### Point defects in crystals that contain cobalt: change in volume per atom and maximum atomic spin moment

The table lists 9 point defects in crystals that contain cobalt with their change in volume per atom and maximum atomic spin moment, calculated with PBE in VASP.

| crystal | crystal structure | defect | change in volume (%) | max. spin moment of an atom (μB) |
|---|---|---|---|---|
| Co5Pd | P-6m2 | 20% Fe | 1.57 | 2.69 |
| MnCoSb4 | P2/m | Fe-doped, cell of 24 atoms | -0.09 | 2.37 |
| FeCo | R-3m | Rh-doped, cell of 32 atoms | 1.14 | 2.53 |
| CoMoGe | P-62m | As-doped, cell of 27 atoms | -0.12 | 0.84 |
| CoSi | CsCl type | Fe-doped, cell of 32 atoms | 0.05 | 1.08 |
| TiNbCo4 | F-43m | V-doped, cell of 24 atoms | -1.22 | 0.83 |
| Co2Ni9Pt | P4/mmm | 5.56% Cu | 0.41 | 1.80 |
| Fe2CoNi | Pmmm | 12.5% Pt | 1.58 | 2.64 |
| Co2Pd | I4/mmm | 11.1% Ni | -1.39 | 1.76 |

A tendency is seen for the change in volume per atom to be larger in crystals whose maximum atomic spin moment is larger. An exception is Co2Pd with 11.1% Ni: its maximum atomic spin moment is larger than that of As-doped CoMoGe (1.76 μB against 0.84 μB), yet its change in volume per atom is smaller (-1.39 % against -0.12 %). The change in volume per atom ranges from -1.39 % for Co2Pd with 11.1% Ni to 1.58 % for Fe2CoNi with 12.5% Pt.